Table of band gap and effective hole mass for crystals of space group R3m

For 9 crystals of space group R3m, the band gap and effective hole mass were computed with SCAN using VASP, and the results are given in the table. The geometries come from an earlier relaxation with PBE. No calculation is involved in the mean atomic mass, which is obtained from the formula of each crystal.

| crystal | band gap (eV) | hole mass (mₑ) | mean atomic mass (u) |
|---|---|---|---|
| Si4SnC5 | 0.689 | 0.573 | 29.1 |
| Ca2ZrHfO6 | 4.214 | 1.504 | 44.6 |
| BaTiO3 | 2.956 | 1.570 | 46.6 |
| ZrTiSn2O6 | 2.418 | 0.776 | 47.3 |
| Si3Ge7 | 0.575 | 0.089 | 59.3 |
| CrAgSeS | 0.969 | 0.530 | 67.7 |
| Ge4Te3Se | 0.379 | 0.078 | 94.0 |
| Ge4SnTe4S | 0.625 | 0.213 | 95.2 |
| Pb5Te4S | 0.578 | 0.745 | 157.8 |

Of the crystals listed, BaTiO3 has the largest effective hole mass, at 1.570 mₑ, and Ge4Te3Se has the smallest, at 0.078 mₑ. Across the table, the band gap is usually larger where the effective hole mass is larger.

Against this tendency, the band gap of Pb5Te4S is smaller than that of CrAgSeS, 0.578 eV as opposed to 0.969 eV, even though Pb5Te4S has the larger effective hole mass of the two (0.745 mₑ as opposed to 0.530 mₑ). Taken as a group, the 3 crystals that contain oxygen average 1.283 mₑ in effective hole mass. The others average 0.371 mₑ.